## Sheets that contain tellurium, calculated layer spacing and net spin moment per atom

Entries: 7 sheets that contain tellurium. For each, layer spacing and net spin moment per atom as calculated with rev-vdW-DF2 (VASP).

| crystal | form | layer spacing (Å) | net moment per atom (μB) |
|---|---|---|---|
| CrTeSe | 3 layers | 6.176 | 0.784 |
| FeTe | 2 layers | 6.554 | 1.000 |
| VTe2 | turned 180°, Te over V | 6.845 | 0.307 |
| MnBi2Te4 | 2 layers | 13.735 | 0.714 |
| Cr2TeSe2 | parallel, Te over a deeper Se | 9.190 | 1.206 |
| MnNiTe2 | 2 layers | 6.869 | 0.850 |
| Fe2TeSe | 4 layers | 6.127 | 0.880 |

No clear relation between net spin moment per atom and layer spacing in this table. Range of layer spacing: from 6.127 Å for Fe2TeSe to 13.735 Å for MnBi2Te4.